This page collects calculated mean nearest-neighbour distance, minimum direct gap and electron affinity for 8 films that contain mercury. The calculations used LDA as implemented in CP2K.

```
crystal              crystal structure                    film  mean nearest-neighbour distance (Å)  minimum direct gap (eV)  electron affinity (eV)
HgGeSb2(11-20)                     R3m                   4.5 Å                                 2.59                    0.555                   4.516
Hg2TeS(11-20)                      R3m                   6.6 Å                                 2.55                    0.808                   4.488
Zn3Hg2SeS4(010)                   Imm2                   7.9 Å                                 2.32                    1.000                   4.377
Zn5Cd3Hg2O10(11-20)                  –  8 Å, Hg at the surface                                 1.95                    1.035                   5.357
ZnHgSe2(11-20)                     R3m                   6.2 Å                                 2.44                    1.197                   4.359
HgZnTe2(11-20)                     R3m                   6.7 Å                                 2.63                    1.229                   3.953
Cd2HgTe2Se(11-20)                 P3m1                   6.7 Å                                 2.68                    1.277                   4.056
HgSO4(100)                      Pmn2_1                   6.6 Å                                 1.61                    2.092                   6.109
```

Across the table the minimum direct gap ranges from 0.555 eV for HgGeSb2(11-20) to 2.092 eV for HgSO4(100). In this set, the minimum direct gap does not follow the electron affinity in any clear way.